Below are the band gaps of 8 crystals that contain molybdenum. They were calculated with LDA. The program was GPAW with local orbitals. The structures used here were not relaxed with the same method. Their relaxation had been done with PBE+D3(BJ). The column for mean atomic mass needs no calculation. It is taken from the chemical formula.

| crystal | structure | band gap (eV) | mean atomic mass (u) |
|---|---|---|---|
| ReMoSe4 | P-6m2 | 0.00 | 99.67 |
| Mo2TeSe3 | Pmm2 | 0.66 | 92.74 |
| MoSe2 | P6_3/mmc | 0.70 | 84.63 |
| MoPI | P6_3mc | 0.00 | 84.61 |
| WMoTeS3 | P3m1 | 0.42 | 83.93 |
| Mo2Se3S | Cm | 0.68 | 76.81 |
| ReMoSeS3 | Pmn2_1 | 0.00 | 76.22 |
| NbMo3SeS7 | P3m1 | 0.00 | 57.01 |

No clear link between the band gap and the mean atomic mass appears in this table.